Crystals of two elements and their calculated mean nearest-neighbour distance and formation energy

Calculated values of the mean nearest-neighbour distance and formation energy are reported for 10 crystals of two elements. All calculations were performed with MACE 0.3.16 at the MACE-MPA-0 level.

| crystal | structure | mean nearest-neighbour distance (Å) | formation energy (eV/atom) |
|---|---|---|---|
| Ir2B | antifluorite | 2.297 | -0.0153 |
| AlRu5 | P-6m2 | 2.639 | -0.1144 |
| Cr5Te8 | C2/m | 2.721 | -0.2432 |
| Ge3Sb4 | P31c | 2.715 | 0.2004 |
| CsO2 | I4/mmm | 1.875 | -1.0527 |
| CsBr | rock salt | 3.669 | -1.9232 |
| TiAl5 | C2/m | 2.787 | -0.1791 |
| RuO3 | P6_322 | 1.910 | -0.8585 |
| V3Pt | Pm-3n | 2.474 | -0.4301 |
| Al2Mo | I4/mmm | 2.705 | -0.1131 |

The mean nearest-neighbour distance and the formation energy of the listed crystals do not appear to be correlated in any clear way. With 0.2004 eV/atom, the formation energy of Ge3Sb4 is the highest in the set. The lowest formation energy, -1.9232 eV/atom, is calculated for CsBr.